For 8 crystals of space group I4/mmm, the densities of states near the Fermi level given below were calculated with MS2 in VASP 6.6.1. Structural relaxation preceded these calculations and used PBE. The mean atomic mass is not a calculated result but follows directly from the chemical formula.

| crystal | mean atomic mass (u) | DOS within 0.2 eV of the Fermi level (states/eV per atom) |
|---|---|---|
| Na2Ti2Sb2O | 57.32 | 0.39 |
| ZrTa2N3 | 82.52 | 0.39 |
| ZrNb2N3 | 53.18 | 0.39 |
| CsHf2P2 | 110.37 | 0.46 |
| CsZr2P2 | 75.46 | 0.47 |
| CsMn2P2 | 60.95 | 0.52 |
| CsTi2P2 | 58.12 | 0.54 |
| CaNi2Si2 | 42.73 | 0.57 |

Knowing the mean atomic mass of a crystal in this set says little about its density of states near the Fermi level. Averaged over the 3 crystals that contain zirconium, the density of states near the Fermi level is 0.42 states/eV per atom, against 0.50 states/eV per atom for the rest.